### Calculated minimum optical phonon frequency and mean nearest-neighbour distance of crystals of space group Cmmm

Given below are minimum optical phonon frequency and mean nearest-neighbour distance of 11 crystals of space group Cmmm, as calculated with SevenNet-l3i5 using SevenNet.

| crystal | min. optical phonon at Γ (cm⁻¹) | mean nearest-neighbour distance (Å) |
|---|---|---|
| In4As3P | -54 | 2.8187 |
| ReW | 58 | 2.7272 |
| Ba3LaSi8 | 52 | 2.7099 |
| Ba3Zr2HfO9 | 71 | 2.2853 |
| ZrTeO4 | -311 | 2.1458 |
| HfTeO4 | -296 | 2.1175 |
| TiTeO4 | -314 | 2.0214 |
| TaIrO4 | 75 | 2.0125 |
| CrCuF4 | 60 | 2.0038 |
| MoTe2O9 | -268 | 1.9274 |
| Zr2NbSiO8 | 67 | 1.9198 |

Knowing the minimum optical phonon frequency of a crystal here says little about its mean nearest-neighbour distance. Averaged over the 4 crystals that contain tellurium, the minimum optical phonon frequency is -297 cm⁻¹. Over the remaining crystals it is 47 cm⁻¹. Imaginary phonon frequencies are entered as negative numbers. Where one appears, the structure is not stable in this form.